## Results for elastic constant C33 and Young's modulus of crystals of two elements

The table lists the elastic constant C33 and Young's modulus of 6 crystals of two elements, as calculated with revPBE+D3 in SIESTA 5.4.2.

| crystal | structure | C33 (GPa) | Young's modulus (GPa) |
|---|---|---|---|
| MgCl2 | R-3m | 28.59 | 38.3 |
| MgI2 | R-3m | 33.58 | 35.1 |
| MgBr2 | R-3m | 35.51 | 41.0 |
| Sb2S3 | R-3m | 36.75 | 61.9 |
| InTe | P-6m2 | 47.72 | 41.5 |
| InSe | P-6m2 | 50.32 | 42.4 |

The elastic constant C33 ranges from 28.59 GPa for MgCl2 to 50.32 GPa for InSe. Crystals with a higher elastic constant C33 tend to have a higher Young's modulus as well.

This tendency is not followed by MgI2 and MgCl2. Although MgI2 has the higher elastic constant C33 (33.58 GPa, compared with 28.59 GPa for MgCl2), its Young's modulus of 35.1 GPa is lower than the 38.3 GPa of MgCl2. Averaged over the 3 crystals that contain magnesium, the elastic constant C33 is 32.56 GPa, while the remaining crystals average 44.93 GPa. No monotonic trend of the elastic constant C33 is found down the group in the series MgCl2 28.59 GPa, MgBr2 35.51 GPa, MgI2 33.58 GPa.